Calculation of distance to the site's neighbours and change in volume per atom for point defects in crystals that contain cobalt

The table lists the distance to the site's neighbours and change in volume per atom of 9 point defects in crystals that contain cobalt, as calculated at the PBEsol level with GPAW 26.7.0.

\begin{tabular}{lrrrr}
\hline
crystal & crystal structure & defect & mean distance to neighbours (Å) & change in volume (\%) \\
\hline
TaCo2Mo & Cmmm & 25\% Pd & 2.68 & 4.437 \\
FeCoNiPt & P2/m & 25\% Zn & 2.60 & 0.419 \\
TiNbCo6 & P4/mmm & Ta-doped, cell of 32 atoms & 2.53 & 0.076 \\
LiCoAs & P4/nmm & 25\% Ga & 2.66 & 1.056 \\
FeCo2 & P-3m1 & 25\% Pt & 2.54 & 3.875 \\
Co3Ni4Pt & P4/mmm & 25\% Cu & 2.58 & 1.140 \\
MnGaCo2 & Heusler & Cu-doped, cell of 32 atoms & 2.45 & 0.168 \\
Co3NiSi4 & P4/mmm & Fe-doped, cell of 32 atoms & 2.41 & 0.086 \\
Fe9Co7 & Pm-3m & 5.56\% Mn & 2.44 & -0.044 \\
\hline
\end{tabular}

Among the crystals listed, the distance to the site's neighbours is largest for TaCo2Mo with 25% Pd, at 2.68 Å, and smallest for Fe-doped Co3NiSi4, at 2.41 Å. The distance to the site's neighbours and the change in volume per atom are found to rise together in most cases. Not every pair fits. For FeCoNiPt with 25% Zn the distance to the site's neighbours is 2.60 Å and the change in volume per atom is 0.419 %. For FeCo2 with 25% Pt they are 2.54 Å and 3.875 %. The change in volume per atom of FeCoNiPt with 25% Zn is smaller, although its distance to the site's neighbours is larger. Although Ta-doped TiNbCo6 and FeCo2 with 25% Pt have almost equal distances to the site's neighbours (2.53 Å and 2.54 Å), a clear difference in the change in volume per atom is found, with 0.076 % against 3.875 %.